Here we collect 19 films with (110) faces. For each one the table gives the work function and density of states near the Fermi level, calculated with r2SCAN using GPAW 26.7.0. The crystal structures had been relaxed with PBEsol before these calculations.

```
crystal        crystal structure                     film  work function (eV)  DOS within 0.2 eV of the Fermi level (states/eV per atom)
CuTe(110)              rock salt                    3.8 Å                 5.1                                                      1.058
AlCo2Ge(110)                   –   8 Å, Ge at the surface                 4.9                                                      0.610
AlNiCuRh(110)               Pmm2                    4.3 Å                 4.9                                                      0.925
PtSi(110)                      –   8 Å, Si at the surface                 4.8                                                      0.334
NiPtSiGe(110)               P4mm                    9.4 Å                 4.8                                                      0.222
AlRu(110)              CsCl type                   10.5 Å                 4.8                                                      0.903
TaAlRu2(110)              P4/mmm                    6.5 Å                 4.7                                                      0.664
HfW(110)               CsCl type                    7.0 Å                 4.7                                                      1.289
AlPt(110)                  P2_13                   10.3 Å                 4.6                                                      0.335
TaAlCo2(110)              P4/mmm                    5.9 Å                 4.6                                                      0.743
CoNiSi2(110)              Pmc2_1                    8.2 Å                 4.5                                                      0.382
Ti2HgSn(110)                Pmmm                    7.3 Å                 4.2                                                      1.107
TaC(110)             zinc blende                   10.2 Å                 4.0                                                      0.351
Hf2Pd(110)                I4/mmm                    6.9 Å                 4.0                                                      0.978
MgCu(110)                   P4mm                    8.8 Å                 3.9                                                      0.348
Li2GaIr(110)               F-43m                   10.5 Å                 3.9                                                      0.311
ScAg(110)                      –   7 Å, Sc at the surface                 3.6                                                      1.048
ZrTiCo2(110)                   –   8 Å, Zr at the surface                 3.5                                                      0.665
Ca(110)                        –  10 Å, Ca at the surface                 2.9                                                      1.234
```

The largest work function in the table belongs to CuTe(110) (5.1 eV). The smallest work function belongs to Ca(110) (2.9 eV). We do not see any clear link between work function and density of states near the Fermi level for these crystals. Taking only the 6 crystals that contain aluminium, the mean work function comes to 4.8 eV. The rest of the table gives 4.1 eV.